**Table of band gaps for crystals that contain sulfur**

The table below lists the band gaps of 10 crystals that contain sulfur, which we calculate with PBE in Quantum ESPRESSO. The crystal structures used here are relaxed beforehand with PBEsol. We take the mean atomic mass from the formula, not from the calculations.

<table>
<tr><th>crystal</th><th>mean atomic mass (u)</th><th>band gap (eV)</th></tr>
<tr><td>Zn4As2S (P3m1)</td><td>63</td><td>0.00</td></tr>
<tr><td>Ga4SeS3 (Pm)</td><td>57</td><td>1.74</td></tr>
<tr><td>In5AuS8 (F-43m)</td><td>73</td><td>0.00</td></tr>
<tr><td>Lu4MgHgS8 (F-43m)</td><td>84</td><td>0.92</td></tr>
<tr><td>Ti4CdP4S (I4/mmm)</td><td>46</td><td>0.00</td></tr>
<tr><td>Zn5SeS4 (R3m)</td><td>53</td><td>1.67</td></tr>
<tr><td>Pb3Se2S (P-3m1)</td><td>135</td><td>0.26</td></tr>
<tr><td>Pb6Te2SeS3 (C2/m)</td><td>139</td><td>0.38</td></tr>
<tr><td>Re3As2S3 (P-62m)</td><td>101</td><td>0.00</td></tr>
<tr><td>MgCd3Se2S2 (Cm)</td><td>73</td><td>1.20</td></tr>
</table>

On average, the band gap comes to 1.05 eV for the 5 crystals that contain selenium and to 0.18 eV for the rest. Sorting by mean atomic mass does not bring the band gap values into any clear order.